I used VASP with TASK to calculate the band gap, extinction coefficient at 193 nm and refractive index at 589 nm for 10 crystals that contain magnesium. The table gives the values I obtained. The crystal structures used here had already been relaxed with HSE06.

```
crystal     structure  band gap (eV)  extinction coefficient at 193 nm  refractive index at 589 nm
MgSiO3            R-3            8.9                               0.0                        1.61
MgSiO3           Cmcm            7.6                               0.0                        1.66
Mg5ZnO6         P-6m2            4.5                               0.1                        1.59
Mg5CdO6         P-6m2            3.2                               0.1                        1.63
Mg5HgO6         P-6m2            0.7                               0.2                        1.65
Mg3BN3         P4/mmm            1.5                               0.4                        2.07
MgGeP2          I-42d            2.2                               2.4                        2.94
MgSiAs2         I-42d            2.1                               2.5                        2.90
MgBeGe2P4         I-4            1.8                               2.6                        3.16
Mg4ZnHgAs4       P3m1            1.0                               2.6                        3.70
```

Crystals with a higher extinction coefficient at 193 nm mostly have a smaller band gap, though this is a tendency and not a strict rule. For MgSiAs2 and Mg5HgO6, the relation is reversed. The extinction coefficient at 193 nm of MgSiAs2 is higher (2.5 against 0.2), but its band gap is larger (2.1 eV against 0.7 eV). Averaged over the 3 crystals that contain silicon, the band gap is 6.2 eV. For the remaining crystals the average is 2.1 eV. I found the largest band gap for MgSiO3 (R-3), at 8.9 eV, while the smallest belongs to Mg5HgO6, at 0.7 eV. I also looked at the series Mg5ZnO6 4.5 eV, Mg5CdO6 3.2 eV, Mg5HgO6 0.7 eV. Here a single element is replaced by the next one down its group, and each replacement lowers the band gap.